Listed here are 15 crystals of space group R3m together with their minimum direct gap and effective electron mass. The values come from LDA calculations run in CP2K. All geometries had been relaxed with PBE prior to the calculations reported here. The mean atomic mass in the table follows from the chemical formula alone.

| crystal | minimum direct gap (eV) | mean atomic mass (u) | electron mass (mₑ) |
|---|---|---|---|
| Zr3Ti2Pb5O15 | 2.6 | 66 | 0.754 |
| YSc2Ga2N5 | 1.4 | 39 | 0.421 |
| MgPbSeS | 0.9 | 86 | 0.263 |
| ScInCdO4 | 1.1 | 48 | 0.220 |
| Zn3Ga2O6 | 0.8 | 39 | 0.159 |
| Zn3GaInO6 | 0.8 | 43 | 0.157 |
| MgZn7O8 | 0.7 | 38 | 0.137 |
| Al5SbAs3P | 0.5 | 51 | 0.133 |
| Ge2SnN4 | 0.8 | 46 | 0.125 |
| MgZn3CdO5 | 0.4 | 41 | 0.120 |
| MgZnSe2 | 1.3 | 62 | 0.105 |
| Ga3InN4 | 0.5 | 48 | 0.077 |
| Ga3InP4 | 0.6 | 56 | 0.063 |
| Ga5As2P3 | 0.6 | 59 | 0.047 |
| Al4Ga3As7 | 0.6 | 60 | 0.047 |

Crystals with a larger minimum direct gap tend to have a larger effective electron mass as well. Compare MgZnSe2 with Zn3Ga2O6: the minimum direct gap is 1.3 eV for MgZnSe2 and 0.8 eV for Zn3Ga2O6, so MgZnSe2 has the larger minimum direct gap. Its effective electron mass, however, is smaller, 0.105 mₑ against 0.159 mₑ.